Maximum atomic spin moment and gap between filled and empty levels for a set of point defects in crystals that contain aluminium

We calculated the maximum atomic spin moment and gap between filled and empty levels of 7 point defects in crystals that contain aluminium. The method was TPSS, and the program was VASP. The results fill the table below. Before these calculations, the structures had been relaxed with r2SCAN.

```json
[
  {"crystal": "Al2Hg3S6", "crystal structure": "R3", "defect": "Sn-doped, cell of 33 atoms", "max. spin moment of an atom (μB)": 0.20, "gap between filled and empty levels (eV)": 0.11},
  {"crystal": "Al4As3P", "crystal structure": "P-43m", "defect": "P vacancy, cell of 31 atoms", "max. spin moment of an atom (μB)": 0.04, "gap between filled and empty levels (eV)": 0.00},
  {"crystal": "Al2O3", "crystal structure": "R-3", "defect": "Al vacancy (site 3 of 3), cell of 39 atoms", "max. spin moment of an atom (μB)": 0.52, "gap between filled and empty levels (eV)": 0.18},
  {"crystal": "Al4SbAs3", "crystal structure": "Pmm2", "defect": "Sb interstitial, cell of 33 atoms", "max. spin moment of an atom (μB)": 0.19, "gap between filled and empty levels (eV)": 0.00},
  {"crystal": "Al4Sb2AsP", "crystal structure": "R3m", "defect": "Sb-on-Al antisite (next to 1 As and 3 P), cell of 32 atoms", "max. spin moment of an atom (μB)": 0.01, "gap between filled and empty levels (eV)": 0.00},
  {"crystal": "Al3GaP4", "crystal structure": "Amm2", "defect": "P vacancy (next to 4 Al), cell of 31 atoms", "max. spin moment of an atom (μB)": 0.07, "gap between filled and empty levels (eV)": 0.17},
  {"crystal": "ScAl2N3", "crystal structure": "Cm", "defect": "F interstitial, cell of 37 atoms", "max. spin moment of an atom (μB)": 0.40, "gap between filled and empty levels (eV)": 0.52}
]
```

In most cases, the crystal with the larger gap between filled and empty levels also has the larger maximum atomic spin moment. The P vacancy in Al3GaP4 and Sn-doped Al2Hg3S6 go against the trend. The gap between filled and empty levels is 0.17 eV for the P vacancy in Al3GaP4 and 0.11 eV for Sn-doped Al2Hg3S6. But the maximum atomic spin moment is 0.07 μB for the P vacancy in Al3GaP4 and 0.20 μB for Sn-doped Al2Hg3S6, so it is smaller for the P vacancy in Al3GaP4. 3 crystals in the table contain arsenic. Their mean gap between filled and empty levels is 0.00 eV. For the rest, it is 0.24 eV.